## Table of minimum direct gap and mean nearest-neighbour distance for crystals that contain silicon

The table lists the minimum direct gap and mean nearest-neighbour distance of 9 crystals that contain silicon, calculated with r2SCAN in GPAW 26.7.0.

```
crystal     structure  minimum direct gap (eV)  mean nearest-neighbour distance (Å)
SiGe2           I-4m2                    0.735                                 2.42
Hf5SiN8         F-43m                    1.563                                 2.01
Si7Ge5             Cm                    0.860                                 2.38
SiGeO4             P1                    5.124                                 1.66
Ba2Si    antifluorite                    0.183                                 3.47
HfSiSe4      I4_1/amd                    1.284                                 2.35
ZnSiAsP            Cc                    1.432                                 2.31
Si11Ge           P3m1                    1.222                                 2.36
Si3Ge             R3m                    1.434                                 2.37
```

Most crystals with a larger minimum direct gap show a smaller mean nearest-neighbour distance. One exception is Si3Ge against HfSiSe4: Si3Ge has the larger minimum direct gap (1.434 eV against 1.284 eV), yet its mean nearest-neighbour distance is larger (2.37 Å against 2.35 Å). The mean nearest-neighbour distance ranges from 1.66 Å for SiGeO4 to 3.47 Å for Ba2Si.